Values of formation energy, lattice parameter a and band gap are given for 12 crystals of space group I-42d that contain oxygen. All were calculated with PBE in VASP 6.6.1. Calculated with PBE, band gaps usually come out below the measured values.

<table>
<tr><th>crystal</th><th>formation energy (eV/atom)</th><th>a (Å)</th><th>band gap (eV)</th></tr>
<tr><td>LiBO2</td><td>−2.40</td><td>4.213</td><td>7.305</td></tr>
<tr><td>SiO2</td><td>−2.81</td><td>5.042</td><td>5.711</td></tr>
<tr><td>ZrHf3O8</td><td>−3.54</td><td>5.674</td><td>4.242</td></tr>
<tr><td>ZnBeO2</td><td>−2.05</td><td>4.306</td><td>2.653</td></tr>
<tr><td>SnO2</td><td>−1.31</td><td>5.835</td><td>2.264</td></tr>
<tr><td>AgBO2</td><td>−1.38</td><td>4.708</td><td>1.231</td></tr>
<tr><td>CuBO2</td><td>−1.44</td><td>4.370</td><td>0.675</td></tr>
<tr><td>KNiO2</td><td>−1.05</td><td>5.710</td><td>0.332</td></tr>
<tr><td>AlCuO2</td><td>−1.90</td><td>4.598</td><td>0.000</td></tr>
<tr><td>KCoO2</td><td>−1.24</td><td>5.764</td><td>0.000</td></tr>
<tr><td>GaAgO2</td><td>−1.16</td><td>5.149</td><td>0.000</td></tr>
<tr><td>KMnO2</td><td>−1.63</td><td>5.957</td><td>0.000</td></tr>
</table>

Across the table, the formation energy ranges from −3.54 eV/atom for ZrHf3O8 to −1.05 eV/atom for KNiO2. A larger band gap mostly goes with a lower formation energy in this set. The tendency does not hold in every case. Compare SnO2 and AlCuO2: the former has the larger band gap (2.264 eV against 0.000 eV), but its formation energy is higher (−1.31 eV/atom against −1.90 eV/atom). A further exception is KNiO2: its band gap is larger than that of KMnO2 (0.332 eV against 0.000 eV), yet its formation energy is higher (−1.05 eV/atom against −1.63 eV/atom). Mean formation energy: −1.31 eV/atom for the 3 crystals that contain potassium, −2.00 eV/atom for the rest.